Crystals of space group Fd-3m: density and mean nearest-neighbour distance

We calculated the density and mean nearest-neighbour distance of 12 crystals of space group Fd-3m with PBEsol, using SIESTA 5.4.2, and the results are listed below. Unlike the other columns, the mean atomic mass is taken from the formula and not from the calculations.

\begin{tabular}{lrrr}
\hline
crystal & mean atomic mass (u) & density (g/cm³) & mean nearest-neighbour distance (Å) \\
\hline
KAlO2 & 25 & 2.5 & 2.14 \\
Ni3O4 & 34 & 6.2 & 1.89 \\
LiZn & 36 & 4.5 & 2.58 \\
LiGa & 38 & 4.3 & 2.68 \\
NaOs2O6 & 55 & 6.5 & 2.04 \\
KOs2O6 & 57 & 6.7 & 2.04 \\
RbOs2O6 & 62 & 7.2 & 2.04 \\
Ta2Cd2O7 & 64 & 8.3 & 2.04 \\
HfS2 & 81 & 6.1 & 2.53 \\
Nb & 93 & 8.4 & 2.84 \\
InAg & 111 & 9.0 & 2.99 \\
CdPbTe2 & 144 & 8.0 & 3.06 \\
\hline
\end{tabular}

The density ranges from 2.5 g/cm³ for KAlO2 up to 9.0 g/cm³ for InAg. Crystals with a higher density tend to have a higher mean atomic mass as well, though not in every case. Not every pair follows this. For KOs2O6 the density is 6.7 g/cm³ and the mean atomic mass is 57 u. For HfS2 they are 6.1 g/cm³ and 81 u. So the higher density here comes with the lower mean atomic mass. The heavier atoms of HfS2 would by themselves make it denser than KOs2O6. It is less dense all the same, because each atom takes up more room, 21.971 Å³ compared with 14.277 Å³. Ni3O4 is also an exception when compared with LiGa. Its density is higher, 6.2 g/cm³ compared with 4.3 g/cm³, while its mean atomic mass is lower, 34 u compared with 38 u. Although LiGa has the heavier atoms, it is the less dense of the two. Its volume per atom of 14.790 Å³, against 9.180 Å³ for Ni3O4, more than makes up for the extra mass. In the series NaOs2O6 6.5 g/cm³, KOs2O6 6.7 g/cm³, RbOs2O6 7.2 g/cm³, only one element changes, moving down a group, and the density increases every time.